Calculated ionisation energy, minimum direct gap, effective electron mass and energy above the bulk of sheets that contain tellurium

The table lists ionisation energy, minimum direct gap, effective electron mass and energy above the bulk for 8 sheets that contain tellurium, all calculated with rev-vdW-DF2 in VASP.

```
crystal,form,ionisation energy (eV),minimum direct gap (eV),electron mass (mₑ),energy above the bulk (J/m²)
WTe2,4 layers,4.84,1.03,0.44,0.4
ZnBi2Te4,single layer,5.21,1.00,0.22,0.4
Bi2Te3,2 layers,5.24,0.57,0.08,0.4
Bi3SbTe6,2 layers,5.19,0.52,0.08,0.3
Bi2Sb2Te5S,single layer,5.28,1.00,0.10,0.3
CdPTe3,single layer,5.25,0.71,0.12,0.3
BiSb3Te6,single layer,5.27,0.95,0.09,0.3
InSiTe3,2 layers,5.31,0.59,0.28,0.3
```

With 1.03 eV, WTe2 has the largest minimum direct gap in the table, while Bi3SbTe6 has the smallest, 0.52 eV. In most cases, the minimum direct gap is larger where the effective electron mass is larger. InSiTe3 runs against this: its effective electron mass is larger than that of Bi2Sb2Te5S (0.28 mₑ against 0.10 mₑ), yet its minimum direct gap, 0.59 eV, is smaller than the 1.00 eV of Bi2Sb2Te5S.